## Calculated c-axis Drude plasma energy, volume per atom and c-axis product of resistivity and mean free path, crystals that contain nickel

The table covers 6 crystals that contain nickel. Their c-axis Drude plasma energy, volume per atom and c-axis product of resistivity and mean free path were not measured but calculated, using PBE as implemented in VASP 6.6.1.

```
crystal          c-axis Drude plasma energy (eV)  volume per atom (Å³)  c-axis product of resistivity and mean free path (×10⁻¹⁶ Ω m²)
FeCo2Ni (P4mm)                               5.6                 11.11                                                            10.6
NiMo (P4/mmm)                                5.7                 13.21                                                             7.5
NiCuSn3 (P3m1)                               7.2                 20.77                                                             9.2
Al2NiAg (P-6m2)                              7.3                 14.75                                                             9.9
NiCu (R-3m)                                  5.1                 11.33                                                             9.2
Ni2CuMo (P-6m2)                              4.4                 12.63                                                            13.3
```

The largest volume per atom in the table belonged to NiCuSn3 (20.77 Å³), the smallest to FeCo2Ni (11.11 Å³). A higher c-axis Drude plasma energy tended to go with a larger volume per atom in this table. An example that did not follow was FeCo2Ni against Ni2CuMo. The c-axis Drude plasma energy was 5.6 eV for FeCo2Ni and 4.4 eV for Ni2CuMo, yet the volume per atom of FeCo2Ni (11.11 Å³) was smaller than that of Ni2CuMo (12.63 Å³). With almost equal c-axis Drude plasma energies, 7.2 eV for NiCuSn3 and 7.3 eV for Al2NiAg, the two crystals still differed clearly in volume per atom: 20.77 Å³ against 14.75 Å³.